The table below lists the minimum direct gap and mean nearest-neighbour distance of 14 crystals that contain gallium, calculated at the AM05 level with VASP 6.6.1. The column of mean atomic masses is derived from the formulas and is not a result of the calculations.

```
crystal,mean atomic mass (u),minimum direct gap (eV),mean nearest-neighbour distance (Å)
Ga2Te5 (I4/m),111.1,0.92,2.7018
LiGaSeS (I2_12_12_1),46.9,2.62,2.3606
Sr2TaGaO6 (Fm-3m),52.2,3.95,2.1368
LaGaO3 (R-3c),51.3,3.86,2.0607
Ga3CuP2S2 (P-4m2),49.8,0.76,2.3147
Al2GaB3N6 (P3m1),20.0,3.69,1.6592
Y3GaN4 (P-43m),49.1,0.41,2.1132
GaCuO2 (P6_3/mmc),41.3,1.68,1.8835
Ga2CdSe4 (I-4),81.1,1.44,2.4580
NbGaPb2O6 (Amm2),67.3,2.14,2.0324
GaAlN2 (P-4m2),31.2,2.88,1.9081
Ga2SiGeO7 (Cm),32.0,2.82,1.7190
GaInTeS (Pm),86.1,1.21,2.5151
Y4GaN5 (R-3m),49.5,1.03,2.3550
```

The mean nearest-neighbour distance is largest for Ga2Te5 (2.7018 Å) and smallest for Al2GaB3N6 (1.6592 Å). The mean atomic mass and the mean nearest-neighbour distance tend to increase together, so that crystals whose mean atomic mass is higher mostly show a larger mean nearest-neighbour distance. For NbGaPb2O6 and LiGaSeS the tendency does not hold. With 67.3 u, the mean atomic mass of NbGaPb2O6 is higher than the 46.9 u of LiGaSeS, yet its mean nearest-neighbour distance, 2.0324 Å, is smaller than 2.3606 Å.